**The density and shear modulus of crystals that contain magnesium**

Calculations with SevenNet-l3i5 in SevenNet give the density and shear modulus for each of the 15 crystals that contain magnesium in the table.

| crystal | density (g/cm³) | shear modulus (GPa) |
|---|---|---|
| Mg2BiSb3O12 (Cmm2) | 6.2 | 78 |
| MgFeB4 (P6/mmm) | 4.2 | 75 |
| MgSc3ZnAlO8 (R3m) | 3.9 | 72 |
| MgMoO4 (Cmcm) | 3.7 | 34 |
| Mg3ZnSe4 (Pm-3m) | 4.6 | 34 |
| MgTaInC (P-6m2) | 8.2 | 33 |
| MgPtSb (half-Heusler) | 8.8 | 28 |
| Mg2Si (antifluorite) | 2.0 | 25 |
| MgZn2CdTe4 (Cm) | 5.0 | 16 |
| MgCu3O4 (Pm) | 5.0 | 15 |
| Mg2ZnCd3Te6 (P31m) | 4.9 | 12 |
| BaMgGe (half-Heusler) | 3.9 | 12 |
| Mg2AgAu (P4/mmm) | 8.0 | 11 |
| Mg3CdCu2Te6 (Pm) | 4.7 | 11 |
| Mg3PbTe2Se2 (Pm) | 4.3 | 6 |

No clear connection between the shear modulus and the density can be read from this table. No crystal in the table has a density above that of MgPtSb, which is 8.8 g/cm³, and none has one below that of Mg2Si, which is 2.0 g/cm³.